Distance to the site's neighbours, substitution energy and change in volume per atom of tellurium-doped crystals

The data cover 9 tellurium-doped crystals. For each one the table gives the distance to the site's neighbours, substitution energy and change in volume per atom. We calculated them with PBEsol, using VASP.

| crystal | crystal structure | defect | mean distance to neighbours (Å) | substitution energy (eV) | change in volume (%) |
|---|---|---|---|---|---|
| NaSrAs | P-62m | Te-doped, cell of 27 atoms | 3.19 | 0.2 | 2.59 |
| Cs2ReCl6 | Fm-3m | Te-doped, cell of 36 atoms | 2.51 | 2.5 | 0.95 |
| AlAs | zinc blende | Te-doped, cell of 32 atoms | 2.72 | 1.1 | 1.17 |
| Na4Au2SeC | Amm2 | Te-doped, cell of 32 atoms | 3.00 | 0.5 | 6.14 |
| Ni2SeS | P-6m2 | Te-doped, cell of 36 atoms | 2.56 | 0.6 | 2.02 |
| SiAs2 | Pa-3 | Te-doped, cell of 24 atoms | 2.67 | 0.5 | 2.35 |
| Na2Mg2SbAs | Pmma | Te-doped, cell of 24 atoms | 3.19 | 0.1 | 0.51 |
| PtP2 | Pa-3 | Te-doped, cell of 48 atoms | 2.51 | 2.4 | 1.62 |
| HgS | zinc blende | Te-doped, cell of 32 atoms | 2.77 | 0.2 | 1.98 |

- The substitution energy is highest for Te-doped Cs2ReCl6 and lowest for Te-doped Na2Mg2SbAs. The values are 2.5 eV and 0.1 eV.
- In most cases, the distance to the site's neighbours is smaller where the substitution energy is higher. This is a tendency, not a rule.
- One exception is Te-doped AlAs. It has a higher substitution energy than Te-doped Ni2SeS (1.1 eV against 0.6 eV), but its distance to the site's neighbours is larger (2.72 Å against 2.56 Å).
- Of the crystals listed, 3 contain sodium. On average their substitution energy is 0.3 eV. The other crystals average 1.2 eV.

Only neutral defects are included. The energies assume exchange of atoms with the pure elements.